Calculated volume per atom, band gap and effective electron mass of crystals that contain gallium

The following table contains calculated volume per atom, band gap and effective electron mass for 12 crystals that contain gallium. The calculations used r2SCAN+D3(BJ) as implemented in the unnamed plane-wave code. The mean atomic mass is not a result of the calculations. It follows from the chemical formula.

\begin{tabular}{lrrrrr}
\hline
crystal & structure & mean atomic mass (u) & volume per atom (Å³) & band gap (eV) & electron mass (mₑ) \\
\hline
ZnAl3GaCdO8 & R3m & 33 & 10.11 & 3.6 & 0.33 \\
GaAg2BSe4 & I-4 & 77 & 21.59 & 1.4 & 0.13 \\
GaIn3Se2S2 & Pm & 80 & 26.67 & 1.0 & 0.17 \\
GaIn5Se6 & Cm & 93 & 28.71 & 0.9 & 0.12 \\
LuGaO3 & Imm2 & 59 & 11.07 & 4.0 & 0.34 \\
Ga8Se5S3 & P3m1 & 66 & 23.42 & 1.6 & 0.23 \\
AlGa2InO6 & Cm & 38 & 10.93 & 3.0 & 0.28 \\
Ga2InN3 & I-4m2 & 49 & 12.56 & 1.1 & 0.12 \\
AlGa3InAs5 & R3m & 73 & 23.55 & 0.6 & 0.06 \\
GaAgO2 & R-3m & 52 & 11.84 & 1.1 & 0.35 \\
GaInCu2O4 & P-3m1 & 47 & 12.14 & 0.8 & 0.49 \\
GaIn4N5 & R-3m & 60 & 11.84 & 0.8 & 0.11 \\
\hline
\end{tabular}

In general, the mean atomic mass is higher where the volume per atom is larger. GaInCu2O4 and LuGaO3 are one exception. GaInCu2O4 has the larger volume per atom of the two, 12.14 Å³ compared with 11.07 Å³, while its mean atomic mass, 47 u, is lower than that of LuGaO3, 59 u. Among the crystals, the 4 that contain selenium average 25.10 Å³ in volume per atom, against 13.01 Å³ for the remainder.